The 6 point defects in crystals that contain sulfur in the table below were treated with PBE+D3(BJ) in Quantum ESPRESSO, and their calculated change in volume per atom, maximum gap near the Fermi level and distance to the site's neighbours are listed.

| crystal | crystal structure | defect | change in volume (%) | max. gap near the Fermi level (eV) | mean distance to neighbours (Å) |
|---|---|---|---|---|---|
| ZnS | P6_3mc | 25% Ga | 5.574 | 1.070 | 2.4633 |
| GaInS2 | P-6m2 | Cd-doped, cell of 32 atoms | −1.247 | 0.701 | 2.5761 |
| BiSCl | Pnma | 25% P | −0.406 | 1.194 | 2.6853 |
| BiSb3Te5S | R3m | Se-doped, cell of 40 atoms | −0.713 | 0.274 | 2.8339 |
| In2SeS | P-6m2 | 25% Cd | 0.333 | 0.438 | 2.5512 |
| CuBiSCl2 | Cmcm | Se-doped, cell of 30 atoms | 1.285 | 0.671 | 2.3971 |

We find no evident correlation between the change in volume per atom and the maximum gap near the Fermi level across these crystals.